## Mean nearest-neighbour distance, formation energy and density of crystals that contain cadmium

Below are the mean nearest-neighbour distance, formation energy and density of 6 crystals that contain cadmium. They were calculated with SIESTA, using BLYP+D3(BJ). Mean atomic masses were taken from the formulas and did not come from the calculations.

| crystal | mean nearest-neighbour distance (Å) | formation energy (eV/atom) | mean atomic mass (u) | density (g/cm³) |
|---|---|---|---|---|
| CdSiO3 (R-3c) | 1.92 | -2.062 | 37.7 | 6.581 |
| CdSe (zinc blende) | 2.65 | -0.558 | 95.7 | 5.523 |
| CdSe (wurtzite) | 2.66 | -0.573 | 95.7 | 5.464 |
| Cd3TeSeS (Imm2) | 2.64 | -0.532 | 96.0 | 5.407 |
| Mg2ZnCdTe4 (P3m1) | 2.73 | -0.591 | 92.1 | 4.754 |
| Mg2ZnCdSe4 (P3m1) | 2.53 | -0.998 | 67.8 | 4.370 |

Cd3TeSeS had the highest formation energy in the table (-0.532 eV/atom), and CdSiO3 had the lowest formation energy (-2.062 eV/atom). As a tendency, the mean atomic mass was higher for crystals with a higher formation energy.